The table below gathers 12 crystals of four elements and gives their Young's modulus, elastic constant C13 and density, all calculated with PET-MAD-S 1.6 in UPET.

<table>
<tr><th>crystal</th><th>structure</th><th>Young's modulus (GPa)</th><th>C13 (GPa)</th><th>density (g/cm³)</th></tr>
<tr><td>Li6WSnS8</td><td>P-42m</td><td>11.15</td><td>1.20</td><td>2.28</td></tr>
<tr><td>Al8Sb3AsP4</td><td>R3m</td><td>90.06</td><td>34.35</td><td>3.37</td></tr>
<tr><td>ScAlIn4As6</td><td>P3m1</td><td>52.19</td><td>38.13</td><td>4.94</td></tr>
<tr><td>Re3WTe4S4</td><td>R3m</td><td>91.09</td><td>43.75</td><td>8.88</td></tr>
<tr><td>Cd4TeSeS2</td><td>P-4m2</td><td>43.44</td><td>44.06</td><td>5.25</td></tr>
<tr><td>AlInB2Sb4</td><td>P-4m2</td><td>92.88</td><td>47.74</td><td>5.51</td></tr>
<tr><td>Cu2AuAsSe4</td><td>P-42m</td><td>41.95</td><td>56.86</td><td>6.49</td></tr>
<tr><td>HfZnCu2Se4</td><td>I-42m</td><td>41.55</td><td>57.27</td><td>6.24</td></tr>
<tr><td>Hf2TiC2N</td><td>I4mm</td><td>412.64</td><td>70.85</td><td>10.64</td></tr>
<tr><td>AlGa3In2N6</td><td>P3m1</td><td>218.19</td><td>97.42</td><td>6.06</td></tr>
<tr><td>YGa6InN8</td><td>P-42m</td><td>201.66</td><td>135.01</td><td>6.03</td></tr>
<tr><td>TaWMoP3</td><td>P3m1</td><td>301.89</td><td>150.73</td><td>10.30</td></tr>
</table>

The highest elastic constant C13 in the table belongs to TaWMoP3, at 150.73 GPa, while Li6WSnS8 sits at the other end with 1.20 GPa. Broadly speaking, a higher elastic constant C13 goes hand in hand with a higher density in this table. The comparison between YGa6InN8 and Re3WTe4S4 breaks the pattern. The elastic constant C13 is 135.01 GPa for YGa6InN8 and 43.75 GPa for Re3WTe4S4, but the density of YGa6InN8, 6.03 g/cm³, is lower than the 8.88 g/cm³ found for Re3WTe4S4. Averaged over the 3 crystals that contain nitrogen, the elastic constant C13 comes to 101.09 GPa. The remaining crystals average 52.68 GPa. Close as Re3WTe4S4 and Cd4TeSeS2 are in elastic constant C13 (43.75 GPa and 44.06 GPa), they stand well apart in density: 8.88 g/cm³ for Re3WTe4S4, 5.25 g/cm³ for Cd4TeSeS2.